Listed here are 11 crystals that contain rubidium together with their band gaps, as calculated in CP2K at the LDA level. Before these calculations, the structures had been relaxed using PBE. The mean atomic mass is not a calculated result but follows directly from the formula.

<table>
<tr><th>crystal</th><th>mean atomic mass (u)</th><th>band gap (eV)</th></tr>
<tr><td>Rb2ScAgBr6 (Fm-3m)</td><td>80.32</td><td>2.6</td></tr>
<tr><td>Rb2MnSe2 (Ibam)</td><td>76.76</td><td>1.0</td></tr>
<tr><td>CsRbFe4As4 (Cmmm)</td><td>74.14</td><td>0.0</td></tr>
<tr><td>Cs3RbF4 (Cmmm)</td><td>70.02</td><td>4.9</td></tr>
<tr><td>RbFeNiAs2 (I-4m2)</td><td>69.97</td><td>0.0</td></tr>
<tr><td>RbLaZr2O6 (Amm2)</td><td>50.28</td><td>3.0</td></tr>
<tr><td>CsRbGeF6 (F-43m)</td><td>45.00</td><td>5.7</td></tr>
<tr><td>Rb2CrAgF6 (Fm-3m)</td><td>44.48</td><td>1.3</td></tr>
<tr><td>RbMnF3 (cubic perovskite)</td><td>39.48</td><td>1.4</td></tr>
<tr><td>RbAlO2 (Fd-3m)</td><td>36.11</td><td>3.0</td></tr>
<tr><td>Rb3NaH4 (Pmmm)</td><td>35.43</td><td>1.7</td></tr>
</table>

Splitting the table, the 3 crystals that contain caesium give a mean band gap of 3.5 eV, while the others give 1.8 eV. Knowing the band gap of a crystal in this set gives little indication of its mean atomic mass.